### Substitution energy, change in volume per atom and distance to the site's neighbours of point defects in crystals that contain tin

Using SevenNet 0.13.0 at the SevenNet-l3i5 level, we obtained the substitution energy, change in volume per atom and distance to the site's neighbours of 10 point defects in crystals that contain tin, as listed below.

```
crystal    crystal structure                      defect  substitution energy (eV)  change in volume (%)  mean distance to neighbours (Å)
LaSn3             Cu3Au type   Y-doped, cell of 32 atoms                     0.567                -0.685                            3.339
Zr2Hf3Sn                Pmm2  Sc-doped, cell of 24 atoms                    -0.020                -0.093                            3.202
PtSn2               fluorite  Ni-doped, cell of 24 atoms                     0.825                -1.311                            2.757
La5Sn3O               I4/mcm   S-doped, cell of 36 atoms                     2.864                 1.356                            2.691
Sn2SeS3                 Ima2  Sb-doped, cell of 24 atoms                     0.696                 0.418                            2.611
Si3Ge4Sn               P-43m  Al-doped, cell of 32 atoms                    -0.130                -0.992                            2.513
TiSn3SeS7                 Cm  Al-doped, cell of 24 atoms                    -1.111                -2.914                            2.461
Si3Sn                   P3m1  Ga-doped, cell of 36 atoms                    -0.360                -1.244                            2.439
SnC                rock salt  Ga-doped, cell of 32 atoms                    -0.284                -1.412                            2.375
SiSnC2                  P3m1  Al-doped, cell of 36 atoms                    -1.479                -1.585                            2.008
```

- A larger change in volume per atom is, for most entries, accompanied by a higher substitution energy.
- One departure from this trend involves Sc-doped Zr2Hf3Sn and Ni-doped PtSn2: although the change in volume per atom of Sc-doped Zr2Hf3Sn is larger (-0.093 % versus -1.311 %), its substitution energy, -0.020 eV, is lower than that of Ni-doped PtSn2, 0.825 eV.
- Averaged over the 3 crystals that contain silicon, the substitution energy is -0.656 eV. The remaining ones average 0.505 eV.
- Of all entries, S-doped La5Sn3O has the highest substitution energy (2.864 eV) and Al-doped SiSnC2 the lowest (-1.479 eV).

Here, the defects carry no charge, and the energies refer to exchange of atoms with the pure elements.